Each of the 12 point defects in crystals that contain oxygen in the table has its maximum gap near the Fermi level and defect formation energy listed, as calculated with PBEsol in Quantum ESPRESSO.

| crystal | crystal structure | defect | max. gap near the Fermi level (eV) | defect formation energy (eV) |
|---|---|---|---|---|
| GaInO3 | R-3 | Ga interstitial, cell of 41 atoms | 1.1 | 4.512 |
| Si3GeO8 | P-4 | O vacancy (next to 1 Ge and 1 Si), cell of 23 atoms | 5.0 | 3.862 |
| ScGa2InO6 | R3 | Ga-on-Sc antisite, cell of 40 atoms | 2.5 | 4.124 |
| Sc2O3 | R-3c | O vacancy, cell of 39 atoms | 3.2 | 6.739 |
| Al3GaO6 | R3 | Ga-on-Al antisite (site 2 of 3), cell of 40 atoms | 4.7 | 3.017 |
| LiAlO2 | R-3m | F interstitial, −0.75% biaxial strain in the (0001) plane, cell of 29 atoms | 4.7 | 2.436 |
| KLiTa2O6 | Pmm2 | H interstitial, cell of 31 atoms | 2.1 | 0.489 |
| MoO3 | P2_1/c | Mo vacancy (site 1 of 2), cell of 31 atoms | 0.8 | 10.517 |
| ZnO | rock salt | Zn vacancy, cell of 31 atoms | 1.0 | 3.802 |
| TiGe2SnO8 | Cmmm | Sn-on-Ge antisite, cell of 24 atoms | 1.9 | 0.268 |
| SiGeO4 | C222_1 | Ge interstitial, cell of 25 atoms | 2.4 | 2.842 |
| MgCO3 | R-3c | C vacancy, cell of 29 atoms | 2.9 | 10.327 |

Of all entries, the O vacancy in Si3GeO8 has the largest maximum gap near the Fermi level (5.0 eV) and the Mo vacancy in MoO3 the smallest maximum gap near the Fermi level (0.8 eV). For these crystals, the maximum gap near the Fermi level and the defect formation energy show no evident connection.

The defects are neutral, and their energies refer to atoms exchanged with the pure elements.